**Table of minimum optical phonon frequency, band gap and maximum zone-centre phonon frequency without LO shift for crystals that contain yttrium**

The table below lists the minimum optical phonon frequency, band gap and maximum zone-centre phonon frequency without LO shift of 8 crystals that contain yttrium, which I calculated with optB88-vdW in SIESTA.

| crystal | structure | min. optical phonon at Γ (cm⁻¹) | band gap (eV) | max. phonon at Γ, no LO shift (cm⁻¹) |
|---|---|---|---|---|
| Y3C2Br | P-3m1 | -52 | 0.3 | 533.5 |
| Y4Bi3Sb | Pm-3m | 51 | 0.0 | 152.7 |
| YAlN2 | P3m1 | 58 | 2.0 | 737.2 |
| NaYAsBr | P4/mmm | 64 | 0.0 | 193.8 |
| YPtBi | half-Heusler | 115 | 0.0 | 155.6 |
| LuYO3 | P3m1 | 117 | 4.2 | 509.9 |
| LaYO3 | P3m1 | 119 | 4.0 | 489.5 |
| YNiBi | half-Heusler | 150 | 0.2 | 181.4 |

Of the crystals in the table, 3 contain bismuth. Their mean band gap is 0.1 eV, while that of the others is 2.1 eV. In general, the band gap is larger where the maximum zone-centre phonon frequency without LO shift is higher, though not in every case. The tendency does not hold for Y3C2Br and LaYO3. The maximum zone-centre phonon frequency without LO shift of Y3C2Br is higher (533.5 cm⁻¹, against 489.5 cm⁻¹ for LaYO3). Its band gap is smaller (0.3 eV, against 4.0 eV). Following common practice, I report imaginary phonon frequencies as negative numbers in the table. Any such value indicates that the structure is not stable in this form.